We calculate the distance to the site's neighbours, density of states near the Fermi level and change in volume per atom of 13 point defects in crystals that contain selenium with r2SCAN+D3(BJ), using VASP 6.6.1, and collect the results below.

```
crystal	crystal structure	defect	mean distance to neighbours (Å)	DOS within 0.4 eV of the Fermi level (states/eV per atom)	change in volume (%)
Zr2Pt3Se7S3	P3m1	14.3% As	2.47	0.21	-2.0
NbMo3Se8	P-6m2	S-doped, cell of 36 atoms	2.41	0.22	-0.5
TaMoSe4	P-6m2	Cl-doped, cell of 24 atoms	2.58	0.23	-0.7
Pt4Se5S3	P3m1	I-doped, cell of 36 atoms	2.77	0.24	3.1
Hf3Te3Se2S	P3m1	8.33% Cl	2.64	0.24	-1.0
In2Sb2Te5Se	Cm	10% Bi	3.00	0.30	-1.0
ZrSe3	P2_1/m	12.5% La	3.02	0.30	3.2
MoTeSe	Pmn2_1	25% As	2.52	0.32	-5.2
TaWSeS3	P3m1	8.33% P	2.44	0.32	0.2
TaMoSe3S	P3m1	P-doped, cell of 24 atoms	2.43	0.34	0.3
NbWTe2Se2	P-6m2	12.5% Sb	2.89	0.38	-1.1
NbMoSeS3	P3m1	5.56% Cl	2.51	0.47	-0.2
TiMoSe4	P-6m2	Al-doped, cell of 24 atoms	2.57	0.51	2.0
```

Al-doped TiMoSe4 tops the table in density of states near the Fermi level with 0.51 states/eV per atom. Zr2Pt3Se7S3 with 14.3% As sits at the bottom with 0.21 states/eV per atom. We see no clear trend linking the density of states near the Fermi level to the change in volume per atom in these data.